# Mean nearest-neighbour distance, elastic constant C44 and elastic constant C13 computed for crystals that contain indium

We calculated the mean nearest-neighbour distance, elastic constant C44 and elastic constant C13 of 10 crystals that contain indium with CHGNet 0.3.0, using the chgnet package, and the results are collected in the following table.

```
crystal	structure	mean nearest-neighbour distance (Å)	C44 (GPa)	C13 (GPa)
InCuTe2	I-42d	2.665	3	39.88
ScIn3N4	R3m	2.161	19	79.66
ScInO3	R3c	2.098	57	100.32
InFe2BiO6	R3	2.056	40	60.16
Mn2InBiO6	R3	2.052	33	65.29
In6MoO12	R-3	2.051	50	102.05
CrIn6O12	R-3	2.033	37	88.90
MnIn2FeO6	P-6m2	2.029	60	99.49
InAlN2	P3m1	1.969	40	112.75
InNi2PO6	R3	1.844	43	123.67
```

As a rule, though not without exceptions, crystals whose elastic constant C13 is higher have a smaller mean nearest-neighbour distance. Not all crystals follow this pattern. The elastic constant C13 is higher for ScIn3N4 (79.66 GPa) than for InFe2BiO6 (60.16 GPa), whereas the mean nearest-neighbour distance of ScIn3N4 (2.161 Å) is larger than that of InFe2BiO6 (2.056 Å). The highest elastic constant C13 in the table is that of InNi2PO6, at 123.67 GPa, whereas InCuTe2, at 39.88 GPa, has the lowest.